# Volume per atom, minimum optical phonon frequency, shear modulus and maximum zone-centre phonon frequency without LO shift for a set of crystals of four elements

The table lists the volume per atom, minimum optical phonon frequency, shear modulus and maximum zone-centre phonon frequency without LO shift of 9 crystals of four elements, calculated with PET-OMat-S in UPET 0.3.1.

```json
[
  {"crystal": "Sc2AlFeO6 (R3)", "volume per atom (Å³)": 10.654, "min. optical phonon at Γ (cm⁻¹)": 196.25, "shear modulus (GPa)": 86.98, "max. phonon at Γ, no LO shift (cm⁻¹)": 646.4},
  {"crystal": "Sc3Al3Ga2Ni (P-62m)", "volume per atom (Å³)": 17.290, "min. optical phonon at Γ (cm⁻¹)": 146.92, "shear modulus (GPa)": 68.43, "max. phonon at Γ, no LO shift (cm⁻¹)": 354.1},
  {"crystal": "TaCoRhRu (Pmmm)", "volume per atom (Å³)": 13.909, "min. optical phonon at Γ (cm⁻¹)": 127.94, "shear modulus (GPa)": 125.48, "max. phonon at Γ, no LO shift (cm⁻¹)": 220.6},
  {"crystal": "Mg2GeSnN4 (Pc)", "volume per atom (Å³)": 13.202, "min. optical phonon at Γ (cm⁻¹)": 121.08, "shear modulus (GPa)": 72.72, "max. phonon at Γ, no LO shift (cm⁻¹)": 691.1},
  {"crystal": "TaNbMo2P4 (Pmm2)", "volume per atom (Å³)": 15.277, "min. optical phonon at Γ (cm⁻¹)": 80.51, "shear modulus (GPa)": 121.21, "max. phonon at Γ, no LO shift (cm⁻¹)": 407.5},
  {"crystal": "Ce2AlCo2As (P4mm)", "volume per atom (Å³)": 19.660, "min. optical phonon at Γ (cm⁻¹)": 73.27, "shear modulus (GPa)": 18.62, "max. phonon at Γ, no LO shift (cm⁻¹)": 309.4},
  {"crystal": "La2TiRuO6 (R-3)", "volume per atom (Å³)": 12.441, "min. optical phonon at Γ (cm⁻¹)": 73.06, "shear modulus (GPa)": 60.77, "max. phonon at Γ, no LO shift (cm⁻¹)": 660.6},
  {"crystal": "Hf2Pt2SeS7 (Cm)", "volume per atom (Å³)": 21.771, "min. optical phonon at Γ (cm⁻¹)": 52.65, "shear modulus (GPa)": 22.53, "max. phonon at Γ, no LO shift (cm⁻¹)": 353.8},
  {"crystal": "BaHfTi2O6 (P4/mmm)", "volume per atom (Å³)": 12.199, "min. optical phonon at Γ (cm⁻¹)": -136.91, "shear modulus (GPa)": 27.95, "max. phonon at Γ, no LO shift (cm⁻¹)": 819.5}
]
```

On the whole, the volume per atom and the maximum zone-centre phonon frequency without LO shift move in opposite directions: where the volume per atom is larger, the maximum zone-centre phonon frequency without LO shift is mostly lower. Compare Sc3Al3Ga2Ni with TaCoRhRu: the volume per atom is larger for Sc3Al3Ga2Ni (17.290 Å³) than for TaCoRhRu (13.909 Å³), while the maximum zone-centre phonon frequency without LO shift of Sc3Al3Ga2Ni (354.1 cm⁻¹) is higher than that of TaCoRhRu (220.6 cm⁻¹). This is an exception to the tendency. The comparison of Mg2GeSnN4 with Sc2AlFeO6 shows the same kind of departure. Although Mg2GeSnN4 has a larger volume per atom than Sc2AlFeO6 (13.202 Å³ versus 10.654 Å³), its maximum zone-centre phonon frequency without LO shift is higher, 691.1 cm⁻¹ as opposed to 646.4 cm⁻¹. Among the crystals, 3 contain oxygen. Their mean volume per atom is 11.765 Å³, while the other crystals have a mean of 16.852 Å³.

In the table of phonon frequencies, a negative value marks an imaginary frequency. Such a frequency shows that the structure is not stable in this form. Calculations of this kind do not show whether all of these crystals can be made, and some of them exist only on paper.